# Survey of crystals that contain silicon: effective hole mass, effective electron mass and band gap

Below are 6 crystals that contain silicon with their effective hole mass, effective electron mass and band gap. Every value comes from a PBEsol calculation in VASP. The crystal structures had been relaxed with r2SCAN before these calculations.

| crystal | hole mass (mₑ) | electron mass (mₑ) | band gap (eV) |
|---|---|---|---|
| Hf2Si2SO7 (Cm) | 1.506 | 1.54 | 3.35 |
| Ti2Si3C5 (P3m1) | 1.708 | 0.70 | 1.18 |
| HfSi2GeO8 (P3m1) | 1.737 | 0.64 | 4.15 |
| ZrSiC2 (P6_3mc) | 0.742 | 0.47 | 0.80 |
| Si5SnC6 (Pm) | 0.555 | 0.29 | 0.82 |
| SiGe2SnO8 (Imm2) | 1.300 | 0.26 | 1.84 |

As a rule, though not without exceptions, a larger effective hole mass goes with a larger band gap in this table. Ti2Si3C5 and Hf2Si2SO7 go against the tendency. With 1.708 mₑ against 1.506 mₑ, the effective hole mass of Ti2Si3C5 is larger, while its band gap, 1.18 eV, is smaller than that of Hf2Si2SO7, 3.35 eV. The 3 crystals that contain oxygen have a mean band gap of 3.11 eV, the others one of 0.93 eV. Nearly the same effective hole mass does not mean the same band gap, as Ti2Si3C5 (1.708 mₑ, 1.18 eV) and HfSi2GeO8 (1.737 mₑ, 4.15 eV) show. Whether every crystal here can actually be made is not answered by these calculations. Some are known only on paper.